## Indium-doped crystals compared by gap between filled and empty levels and maximum atomic spin moment

This table holds calculated values of gap between filled and empty levels and maximum atomic spin moment for 8 indium-doped crystals. The calculations used LAK and were run in VASP. The crystal structures had been relaxed with r2SCAN before these calculations.

| crystal | crystal structure | defect | gap between filled and empty levels (eV) | max. spin moment of an atom (μB) |
|---|---|---|---|---|
| GeS2 | I-42d | In-doped, cell of 48 atoms | 0.000 | 0.082 |
| Ge2SiN4 | I-42d | In-doped, cell of 28 atoms | 0.000 | 0.092 |
| ZrGeO4 | I4_1/a | In-doped, cell of 24 atoms | 0.000 | 0.121 |
| Hf3Si3N8 | C2 | In-doped, cell of 28 atoms | 0.000 | 0.189 |
| CdSiSnO5 | C2/c | In-doped, cell of 32 atoms | 0.316 | 0.246 |
| Mg2SeS | R3m | In-doped, cell of 28 atoms | 0.577 | 0.275 |
| MgF2 | P4_2/mnm | In-doped, cell of 24 atoms | 0.087 | 0.459 |
| Si3Ge3N8 | C2 | In-doped, cell of 28 atoms | 0.294 | 0.473 |

Of all entries, In-doped Si3Ge3N8 has the largest maximum atomic spin moment, 0.473 μB, and In-doped GeS2 the smallest, 0.082 μB. The gap between filled and empty levels and the maximum atomic spin moment tend to move together. Where the gap between filled and empty levels is larger, the maximum atomic spin moment is mostly larger too. Compare In-doped CdSiSnO5 and In-doped MgF2: the gap between filled and empty levels is 0.316 eV for In-doped CdSiSnO5 and 0.087 eV for In-doped MgF2, while the maximum atomic spin moment is 0.246 μB and 0.459 μB. Against the tendency, the maximum atomic spin moment of In-doped CdSiSnO5 is smaller. Another exception appears for In-doped Mg2SeS and In-doped Si3Ge3N8. The gap between filled and empty levels of In-doped Mg2SeS is larger (0.577 eV against 0.294 eV), while its maximum atomic spin moment of 0.275 μB is smaller than the 0.473 μB of In-doped Si3Ge3N8.